## Computed effective electron mass and effective hole mass for crystals that contain selenium

The following table gives effective electron mass and effective hole mass for 14 crystals that contain selenium. The values were obtained from TASK calculations performed with GPAW 26.7.0. The crystal structures had been relaxed beforehand with r2SCAN.

| crystal | structure | electron mass (mₑ) | hole mass (mₑ) |
|---|---|---|---|
| CaCo2Se4 | spinel | 0.62 | 1.943 |
| Mg4SeO3 | Pm-3m | 0.34 | 0.762 |
| ZnPbSe2 | Pmn2_1 | 0.53 | 0.756 |
| Mg3Zn2Cd5Se4S6 | P1 | 0.25 | 0.745 |
| Sr3Te2Se | P-6m2 | 0.51 | 0.643 |
| CsYHgSe3 | Cmcm | 0.40 | 0.608 |
| MgCdSeS | Pmm2 | 0.26 | 0.586 |
| CaMgSe2 | C2/m | 0.61 | 0.527 |
| Ca3Te2Se | P-6m2 | 0.52 | 0.510 |
| MgZn3SeS3 | Pm | 0.25 | 0.506 |
| AlAuSe2 | I-42d | 0.15 | 0.483 |
| Zn4TeSe2S | Cm | 0.18 | 0.358 |
| Zn2CdTeSe2 | P3m1 | 0.15 | 0.350 |
| CdHg2Se2S | Imm2 | 0.07 | 0.181 |

Among the crystals listed, CaCo2Se4 has the largest effective hole mass (1.943 mₑ) and CdHg2Se2S the smallest (0.181 mₑ). As a rule, though not without exception, the crystals with a larger effective hole mass also show a larger effective electron mass. The tendency does not hold for Mg4SeO3 and CaMgSe2. Although Mg4SeO3 has a larger effective hole mass (0.762 mₑ, against 0.527 mₑ for CaMgSe2), its effective electron mass of 0.34 mₑ is smaller than the 0.61 mₑ of CaMgSe2.